## Crystals of space group Pmm2 that contain arsenic: lattice parameter a and band gap

We calculate the lattice parameter a and band gap of 19 crystals of space group Pmm2 that contain arsenic with LDA in GPAW 26.7.0 and collect the values in the table below. The formula alone fixes the mean atomic mass, so it is not a calculated result. We expect the band gaps from LDA to fall below the measured ones, as they usually do.

\begin{tabular}{lrrr}
\hline
crystal & mean atomic mass (u) & a (Å) & band gap (eV) \\
\hline
In4As3P & 89 & 4.2195 & 0.00 \\
AlGaIn2Sb2As2 & 90 & 4.2484 & 0.00 \\
Ru2AsS & 77 & 2.8533 & 0.00 \\
In4SbAs3 & 101 & 4.3281 & 0.00 \\
In4As3N & 87 & 4.0430 & 0.00 \\
GaIn3As3P & 84 & 4.1468 & 0.00 \\
Ga2In2SbAs2P & 84 & 4.1507 & 0.00 \\
In6As4PN & 86 & 4.0931 & 0.00 \\
AlGaSbAs & 73 & 4.1397 & 0.15 \\
AlInSbAs & 85 & 4.2529 & 0.26 \\
Ga4SbAs2P & 73 & 4.0243 & 0.28 \\
AlB3As2N2 & 30 & 3.1285 & 0.32 \\
In4AsP3 & 78 & 4.1495 & 0.33 \\
Al4Sb2AsP & 57 & 4.1105 & 0.61 \\
B4SbAsP2 & 38 & 3.3310 & 0.64 \\
Al4SbAs3 & 57 & 4.0693 & 0.76 \\
Al4As3P & 45 & 3.9526 & 1.18 \\
Al4AsP3 & 34 & 3.8799 & 1.19 \\
Al5GaAs6 & 55 & 3.9890 & 1.30 \\
\hline
\end{tabular}

The mean atomic mass and the band gap largely move in opposite directions. AlInSbAs and Ru2AsS go against this tendency: AlInSbAs has the higher mean atomic mass (85 u against 77 u), yet its band gap is larger (0.26 eV against 0.00 eV).

Al4SbAs3 and AlB3As2N2 also break the tendency: Al4SbAs3 has the higher mean atomic mass (57 u against 30 u), yet its band gap is larger than that of AlB3As2N2 (0.76 eV against 0.32 eV). We split the table: the 9 crystals that contain indium average 0.07 eV in band gap, the others 0.64 eV.